Table of maximum gap near the Fermi level and maximum atomic spin moment for lithium vacancies

Using SIESTA with LDA, the maximum gap near the Fermi level and maximum atomic spin moment were calculated for 6 lithium vacancies. The table shows the results. Structures were not relaxed with the method used here but earlier, with PBE.

| crystal | crystal structure | defect | max. gap near the Fermi level (eV) | max. spin moment of an atom (μB) |
|---|---|---|---|---|
| LiInSnO4 | Pmc2_1 | Li vacancy, cell of 27 atoms | 1.5 | 0.479 |
| Li2HgI4 | P-42m | Li vacancy, cell of 27 atoms | 1.6 | 0.197 |
| KLiHfN2 | P-4m2 | Li vacancy, cell of 29 atoms | 1.6 | 0.093 |
| LiBiF6 | R-3 | Li vacancy, cell of 31 atoms | 2.3 | 0.103 |
| LiC | Immm | Li vacancy, cell of 31 atoms | 3.2 | 0.115 |
| Li2HfF6 | P-31m | Li vacancy, cell of 26 atoms | 7.3 | 0.090 |

The Li vacancy in LiInSnO4 has the largest maximum atomic spin moment in the table, 0.479 μB, and the Li vacancy in Li2HfF6 the smallest, 0.090 μB. In most cases, a crystal with a larger maximum gap near the Fermi level has a smaller maximum atomic spin moment. The tendency does not hold for the Li vacancy in LiC and the Li vacancy in KLiHfN2: the Li vacancy in LiC has the larger maximum gap near the Fermi level, 3.2 eV against 1.6 eV, but a larger maximum atomic spin moment, 0.115 μB against 0.093 μB.